# Layer spacing, energy above the bulk and mean nearest-neighbour distance of sheets that contain platinum

The layer spacing, energy above the bulk and mean nearest-neighbour distance shown here were calculated for 7 sheets that contain platinum with SevenNet at the SevenNet-0+D3(BJ) level.

```
crystal,form,layer spacing (Å),energy above the bulk (J/m²),mean nearest-neighbour distance (Å)
PtO2,4 layers,4.2276,0.48,2.0512
PtS2,4 layers,4.7811,0.63,2.3939
PtSnS4,2 layers,5.0970,0.47,2.4267
Pt2Sn3S10,2 layers,5.3119,0.34,2.4690
PtSn2S6,2 layers,5.4226,0.39,2.4691
Zr2PtSnS8,2 layers,5.4858,0.45,2.4742
PtSnSe2S2,2 layers,5.3420,0.41,2.4808
```

The layer spacing ranges from 4.2276 Å for PtO2 to 5.4858 Å for Zr2PtSnS8. For most crystals, the larger the layer spacing, the larger the mean nearest-neighbour distance. Compare PtSn2S6 and PtSnSe2S2. With 5.4226 Å, the layer spacing of PtSn2S6 is larger than the 5.3420 Å of PtSnSe2S2, yet its mean nearest-neighbour distance, 2.4691 Å, is smaller than 2.4808 Å.